Computed lattice parameter a and formation energy for a set of crystals with the rock-salt structure that contain silicon

Calculated values (PET-MAD-S 1.6, UPET 0.3.1) of the lattice parameter a and formation energy for 6 crystals with the rock-salt structure that contain silicon follow.

| crystal | a (Å) | formation energy (eV/atom) |
|---|---|---|
| NaSi | 5.8072 | 0.959 |
| SiSn | 5.6552 | 0.465 |
| InSi | 5.6007 | 0.460 |
| TiSi | 5.0566 | −0.477 |
| PtSi | 5.0155 | −0.317 |
| SiC | 4.0341 | 0.455 |

On the whole, sorting by formation energy also sorts by lattice parameter a, with some departures. Compare SiC with TiSi: formation energy 0.455 eV/atom against −0.477 eV/atom, lattice parameter a 4.0341 Å against 5.0566 Å. The formation energy of SiC is higher, yet its lattice parameter a is smaller.

Nearly equal formation energy does not mean nearly equal lattice parameter a. For InSi and SiC the formation energy is 0.460 eV/atom and 0.455 eV/atom, the lattice parameter a 5.6007 Å and 4.0341 Å. The highest formation energy in the table belongs to NaSi (0.959 eV/atom), the lowest to TiSi (−0.477 eV/atom).